A table of point defects in crystals that contain hafnium with their change in volume per atom and distance to the site's neighbours

The table below lists the change in volume per atom and distance to the site's neighbours of 16 point defects in crystals that contain hafnium, all calculated with PBE in VASP.

```
crystal     crystal structure                      defect  change in volume (%)  mean distance to neighbours (Å)
HfTiPb2O6                Pmm2                    16.7% Cl                 18.06                             2.87
HfTa3C4                 Pm-3m   P-doped, cell of 32 atoms                  2.86                             2.43
ZrHfTi2Si4                 Pm                    6.25% In                  2.13                             2.78
ZrHfAs2                 P-6m2                    6.25% Sb                  1.53                             2.83
HfSiC2                   P3m1                    12.5% Ga                  1.09                             2.11
ZrHf3N4                 Pm-3m                     12.5% C                  1.03                             2.26
HfWO4                    Cmmm  Sc-doped, cell of 24 atoms                  0.70                             2.14
HfSi3O8                  P2/m                     6.25% N                  0.62                             1.98
Zr2HfN3                  Immm                     6.67% C                  0.56                             2.27
Zr2Hf2CN3                R-3m                     8.33% O                  0.14                             2.38
HfTaAlC                 P-3m1  Zn-doped, cell of 32 atoms                  0.14                             3.06
HfTiC2                   R-3m   N-doped, cell of 28 atoms                 −0.40                             2.25
Ba2ZrHfO6               Fm-3m  Sr-doped, cell of 40 atoms                 −0.54                             2.95
ZrHf3O8                 P-4m2  Nb-doped, cell of 24 atoms                 −0.56                             2.07
HfC                    P6_3mc                       25% N                 −2.26                             2.15
YZrHf2                   Pmm2                       25% W                 −3.78                             3.19
```

The distance to the site's neighbours ranges from 1.98 Å for HfSi3O8 with 6.25% N up to 3.19 Å for YZrHf2 with 25% W. The distance to the site's neighbours and the change in volume per atom do not appear to be related in any clear way here. The distance to the site's neighbours hardly differs between HfTiPb2O6 with 16.7% Cl (2.87 Å) and ZrHfAs2 with 6.25% Sb (2.83 Å). Their changes in volume per atom, however, are quite different, 18.06 % against 1.53 %.